The table lists the change in volume per atom and density of states near the Fermi level of 11 hafnium-doped crystals, calculated with PBEsol in VASP.

| crystal | crystal structure | defect | change in volume (%) | DOS within 0.4 eV of the Fermi level (states/eV per atom) |
|---|---|---|---|---|
| Cu | fcc | Hf-doped, cell of 27 atoms | 3.513 | 0.3 |
| ZrWC2 | R-3m | Hf-doped, cell of 28 atoms | -0.281 | 0.3 |
| Sc8CN3 | R-3m | Hf-doped, cell of 24 atoms | -0.340 | 0.7 |
| TiNbCo4 | F-43m | Hf-doped, cell of 24 atoms | 0.800 | 1.4 |
| Ti5NbN6 | P-3m1 | Hf-doped, cell of 48 atoms | 0.409 | 0.4 |
| Zr5TiN6 | Pmmm | Hf-doped, cell of 24 atoms | -0.351 | 0.3 |
| Ti | hcp | Hf-doped, cell of 36 atoms | 0.852 | 1.3 |
| ScOs2 | P6_3/mmc | Hf-doped, cell of 36 atoms | 0.003 | 0.9 |
| TiH | rock salt | Hf-doped, cell of 32 atoms | 1.630 | 0.9 |
| CaTaFe4 | F-43m | Hf-doped, cell of 24 atoms | 0.690 | 0.8 |
| TiBe12 | I4/mmm | Hf-doped, cell of 52 atoms | 1.129 | 0.2 |

The change in volume per atom does not follow the density of states near the Fermi level in any clear way here. The change in volume per atom ranges from -0.351 % for Hf-doped Zr5TiN6 to 3.513 % for Hf-doped Cu.